# Calculated density of states near the Fermi level and density for crystals that contain aluminium

The density of states near the Fermi level and density given below for 14 crystals that contain aluminium come from calculations with WC in SIESTA. The column of mean atomic masses is derived from the formulas, not from the calculations.

```
crystal            structure  mean atomic mass (u)  DOS within 0.2 eV of the Fermi level (states/eV per atom)  density (g/cm³)
K2AlAuI6              P4/mmm                106.35                                                      0.096             4.72
Ta3Al5W2              P4/mmm                104.54                                                      0.570            10.86
Hf2AlC                  R-3m                 98.99                                                      0.291            10.07
Hf2AlC                  Imm2                 98.99                                                      0.589            10.73
AlInSe3                  R-3                 75.74                                                      0.007             5.38
HfAl3                 I4/mmm                 64.86                                                      0.288             6.40
Al5W                     R32                 53.12                                                      0.263             5.78
AlGa                      Cm                 48.35                                                      0.392             4.72
Al3FeNi3Cu              P4mm                 47.05                                                      0.513             6.79
AlCu                  P4/nmm                 45.26                                                      0.242             5.67
AlCu                  P4/mmm                 45.26                                                      0.330             5.51
Al4CuMo               I4/mmm                 44.57                                                      0.158             4.21
Al3As2N                 Imm2                 40.80                                                      0.035             3.76
AlAgO3      cubic perovskite                 36.57                                                      0.236             4.89
```

As a rule, though not in every case, the crystals with a higher density are also those with a higher density of states near the Fermi level. AlCu (P4/nmm) and AlGa run against this tendency. Although the density of AlCu (P4/nmm) is higher, 5.67 g/cm³ as against 4.72 g/cm³, its density of states near the Fermi level (0.242 states/eV per atom) is lower than that of AlGa (0.392 states/eV per atom). The density of states near the Fermi level is highest for Hf2AlC (Imm2) (0.589 states/eV per atom) and lowest for AlInSe3 (0.007 states/eV per atom).